For each of 8 films with (110) faces that contain iodine, the table gives the minimum direct gap, ionisation energy and electron affinity as calculated with r2SCAN in VASP 6.6.1.

```
crystal,crystal structure,film,minimum direct gap (eV),ionisation energy (eV),electron affinity (eV)
Cs2IBr(110),P4/mmm,12.4 Å,4.4,5.33,0.978
RbKIBr(110),P4/mmm,3.5 Å,4.8,5.89,1.126
Rb2ICl(110),P4/mmm,14.6 Å,4.3,5.38,1.171
CsTlICl(110),P4mm,6.8 Å,3.9,5.19,1.308
NaI(110),rock salt,11.3 Å,3.9,5.85,1.923
CuI(110),zinc blende,12.6 Å,2.0,4.82,2.834
TlI(110),CsCl type,5.9 Å,2.8,5.77,3.365
TlPbI3(110),Cmcm,13.1 Å,2.7,6.18,3.493
```

The values of ionisation energy span the interval between CuI(110), with 4.82 eV, and TlPbI3(110), with 6.18 eV. There is no evident connection here between electron affinity and ionisation energy.